## Calculated minimum direct gap and ionisation energy for sheets that contain tellurium

We calculated the minimum direct gap and ionisation energy of 8 sheets that contain tellurium with PBE0@PBE, using GPAW 26.7.0, and collected the results in the table below. Structural relaxation had been performed beforehand with PBE+D3(BJ).

| crystal | form | minimum direct gap (eV) | ionisation energy (eV) |
|---|---|---|---|
| CdMoTeO6 | single layer | 5.59 | 9.321 |
| TeI | 2 layers | 2.06 | 6.240 |
| CdPbTe2 | 2 layers | 2.02 | 6.040 |
| Bi2Te3 | single layer | 2.41 | 6.023 |
| InTe | 2 layers | 2.13 | 5.606 |
| As2Te3 | 3 layers | 1.41 | 5.287 |
| Bi3SbTe6 | 2 layers | 1.30 | 5.268 |
| SbAsTe2S | 2 layers | 1.44 | 5.131 |

The highest ionisation energy in the table was found for CdMoTeO6, at 9.321 eV, and the lowest for SbAsTe2S, at 5.131 eV. In general, a larger minimum direct gap went together with a higher ionisation energy, although not in every case. The comparison of Bi2Te3 with TeI ran counter to this: a minimum direct gap of 2.41 eV against 2.06 eV came with an ionisation energy of 6.023 eV against 6.240 eV, so the ionisation energy of Bi2Te3 was lower.